# Data on mean nearest-neighbour distance and surface energy for films that contain tungsten

Covered here: 10 films that contain tungsten, each with its mean nearest-neighbour distance and surface energy as calculated by r2SCAN+SOC in the unnamed code.

| crystal | crystal structure | film | mean nearest-neighbour distance (Å) | surface energy (J/m²) |
|---|---|---|---|---|
| Ta8W(100) | I4/mmm | 19.6 Å | 2.779 | 2.711 |
| Nb2W(001) | I4/mmm | 14.6 Å | 2.760 | 2.608 |
| NbW(010) | Cmmm | 11.3 Å | 2.748 | 2.818 |
| Ta4W(100) | I4/m | 7.3 Å | 2.718 | 3.177 |
| Ta3WMo2(101) | P4/mmm | 9.1 Å | 2.690 | 3.373 |
| WGe2(101) | I4/mmm | 6.1 Å | 2.640 | 1.633 |
| W3Mo(010) | Cmmm | 4.5 Å | 2.594 | 3.267 |
| Zr2WSi2(100) | P4/mbm | 10.0 Å | 2.578 | 2.663 |
| Rh2WO6(001) | P4_2/mnm | 4.5 Å | 1.901 | 2.096 |
| WB3(10-10) | R-3m | 6.0 Å | 1.803 | 3.659 |

WB3(10-10) has the highest surface energy in the table, at 3.659 J/m², and WGe2(101) the lowest, at 1.633 J/m². Comparing surface energy with mean nearest-neighbour distance across the entries reveals no clear pattern.